This screening covered 8 point defects in crystals that contain antimony. Their maximum gap near the Fermi level and defect formation energy were computed with PBEsol in GPAW 26.7.0 and are collected in the table.

| crystal | crystal structure | defect | max. gap near the Fermi level (eV) | defect formation energy (eV) |
|---|---|---|---|---|
| Sb2Se3 | – | Se-on-Sb antisite, sheet, cell of 35 atoms | 0.29 | 1.07 |
| Sb4Te2SeS3 | – | Te-on-Sb antisite (site 1 of 4), sheet, cell of 20 atoms | 0.27 | 1.14 |
| AlB2Sb2As | P3m1 | Sb-on-As antisite, cell of 24 atoms | 0.27 | 1.29 |
| GaIn2SbAs2 | P3m1 | In vacancy (site 4 of 4), cell of 35 atoms | 0.24 | 1.50 |
| Al2SbAs | P3m1 | As interstitial, cell of 37 atoms | 0.29 | 1.81 |
| CsSb2Se4 | P-1 | Sb vacancy (5-fold site), cell of 27 atoms | 0.70 | 2.05 |
| CdSb2O6 | P-31m | O vacancy, cell of 26 atoms | 1.33 | 3.50 |
| Na3SbO3 | I-43m | O vacancy, cell of 27 atoms | 1.45 | 4.32 |

The Se-on-Sb antisite in Sb2Se3 and the O vacancy in Na3SbO3 mark the lower and upper limits of the defect formation energy, with 1.07 eV and 4.32 eV respectively. On the whole, the larger the maximum gap near the Fermi level, the higher the defect formation energy. Compare the Se-on-Sb antisite in Sb2Se3 and the In vacancy in GaIn2SbAs2. The maximum gap near the Fermi level of the Se-on-Sb antisite in Sb2Se3 (0.29 eV) is larger than that of the In vacancy in GaIn2SbAs2 (0.24 eV), but the defect formation energy of the Se-on-Sb antisite in Sb2Se3 (1.07 eV) is lower than that of the In vacancy in GaIn2SbAs2 (1.50 eV).

All defects considered here are neutral. Their energies refer to exchanging atoms with the pure elements.